**Calculated lattice parameter a, density and band gap of crystals of space group P-43m that contain selenium**

The following table gathers calculated lattice parameter a, density and band gap for 8 crystals of space group P-43m that contain selenium. The calculations were performed in VASP at the r2SCAN level. The mean atomic mass requires no calculation, being determined by the composition.

```
crystal    a (Å)  density (g/cm³)  band gap (eV)  mean atomic mass (u)
Hg4Te3Se    6.48             7.70          0.000                   158
Hg4Se3S     6.13             7.73          0.000                   134
Cd4Te3Se    6.45             5.63          1.013                   114
Cd4TeSe3    6.24             5.55          0.936                   102
Zn3BeSe4    5.54             5.08          2.479                    65
Na5Ag3Se4   6.56             4.44          1.014                    63
Mn3BeSe4    5.73             4.33          1.123                    61
Be3CdSe4    5.42             4.74          3.211                    57
```

Averaged over the 3 crystals that contain beryllium, the band gap is 2.271 eV, compared with 0.593 eV for the others. A higher mean atomic mass tends to go with a smaller band gap in this table. Compare Cd4Te3Se with Cd4TeSe3. With 114 u against 102 u, Cd4Te3Se has a higher mean atomic mass, yet its band gap of 1.013 eV is larger than the 0.936 eV of Cd4TeSe3.